The table lists the density and band gap of 17 crystals of two elements, calculated with HSE06 in VASP 6.6.1. Of the quantities in the table, the mean atomic mass alone is fixed by the formula and is not a calculated result.

| crystal | structure | density (g/cm³) | band gap (eV) | mean atomic mass (u) |
|---|---|---|---|---|
| CsI | zinc blende | 2.583 | 4.64 | 129.91 |
| CsI | P6_3/mmc | 2.930 | 4.66 | 129.91 |
| SnTe | rock salt | 6.409 | 0.19 | 123.16 |
| SrTe | zinc blende | 3.458 | 3.53 | 107.61 |
| SrTe | P6_3/mmc | 3.856 | 2.91 | 107.61 |
| GaSb | zinc blende | 5.554 | 0.86 | 95.74 |
| SnSe2 | CdI2 type | 5.822 | 1.42 | 92.22 |
| RbBr | R3m | 2.325 | 5.15 | 82.69 |
| RbBr | rock salt | 3.218 | 5.44 | 82.69 |
| RbBr | zinc blende | 2.370 | 5.18 | 82.69 |
| GaAs | P4/mmm | 6.138 | 0.00 | 72.32 |
| CsH | zinc blende | 2.604 | 3.78 | 66.96 |
| TaF3 | ReO3 type | 5.782 | 0.00 | 59.49 |
| Mg2Sn | antifluorite | 3.598 | 0.17 | 55.77 |
| MoS2 | P6_3/mmc | 4.401 | 1.98 | 53.36 |
| MgSe | zinc blende | 3.261 | 3.63 | 51.64 |
| SiC | zinc blende | 3.242 | 2.23 | 20.05 |

A higher density is, for most entries, accompanied by a smaller band gap. Compared with Mg2Sn, SnSe2 combines a higher density (5.822 g/cm³ versus 3.598 g/cm³) with a larger band gap (1.42 eV versus 0.17 eV), contrary to the tendency stated above. A similar density does not imply a similar band gap: RbBr (rock salt) and SiC agree closely in density (3.218 g/cm³ and 3.242 g/cm³), yet their band gaps are 5.44 eV and 2.23 eV. With 6.409 g/cm³, SnTe has the highest density of all entries, whereas the density of RbBr (R3m), 2.325 g/cm³, is the lowest.